# Point defects in crystals that contain oxygen: maximum atomic spin moment and maximum gap near the Fermi level

This table gathers the maximum atomic spin moment and maximum gap near the Fermi level of 6 point defects in crystals that contain oxygen, all computed at the HSE06+D4 level with the unnamed code. Before these calculations, the structures were relaxed with a different method, PBE.

| crystal | crystal structure | defect | max. spin moment of an atom (μB) | max. gap near the Fermi level (eV) |
|---|---|---|---|---|
| Mg2SiO4 | spinel | Mg vacancy, cell of 55 atoms | 0.223 | 5.47 |
| Mg3Zn2O5 | R-3m | Mg vacancy (site 2 of 2), cell of 39 atoms | 0.322 | 3.47 |
| Na6CuAuO4 | Cmmm | Cu vacancy, cell of 47 atoms | 0.488 | 1.77 |
| La2O3 | P-3m1 | 5.56% P | 0.505 | 2.83 |
| Zn3CdO4 | Cm | Cd vacancy (site 2 of 2), cell of 31 atoms | 0.601 | 1.22 |
| GaInO3 | R-3 | N-doped, cell of 40 atoms | 0.630 | 2.36 |

The spread in maximum gap near the Fermi level is bounded by the Cd vacancy in Zn3CdO4, at 1.22 eV, and the Mg vacancy in Mg2SiO4, at 5.47 eV. A larger maximum atomic spin moment usually goes along with a smaller maximum gap near the Fermi level, although the pattern is not strict. One departure from the rule concerns La2O3 with 5.56% P and the Cu vacancy in Na6CuAuO4. Although La2O3 with 5.56% P has the larger maximum atomic spin moment (0.505 μB, compared with 0.488 μB), its maximum gap near the Fermi level of 2.83 eV is larger than the 1.77 eV of the Cu vacancy in Na6CuAuO4.